This table gives calculated mean nearest-neighbour distance, layer spacing and band gap for 7 sheets that contain tungsten. The method is LDA, and the calculations were done in SIESTA.

```
crystal        form  mean nearest-neighbour distance (Å)  layer spacing (Å)  band gap (eV)
WMo3O12    2 layers                               1.7967               6.83           0.00
NbWTe4     2 layers                               2.7609               6.69           0.00
WTeS       4 layers                               2.5141               6.37           0.00
WS2        5 layers                               2.3943               5.97           0.80
WMoSe2S2   3 layers                               2.4321               6.21           0.92
WSe2       4 layers                               2.5350               6.35           0.95
W2MoSe3S3  2 layers                               2.4321               6.19           1.15
```

Among these crystals, WMo3O12 has the largest layer spacing (6.83 Å) and WS2 the smallest layer spacing (5.97 Å). Crystals with a larger band gap tend to have a smaller layer spacing. WSe2 and WS2 go against this. Although WSe2 has the larger band gap of the two (0.95 eV and 0.80 eV), its layer spacing of 6.35 Å is larger than the 5.97 Å of WS2. The mean layer spacing is 6.19 Å for the 4 crystals that contain sulfur and 6.62 Å for all others.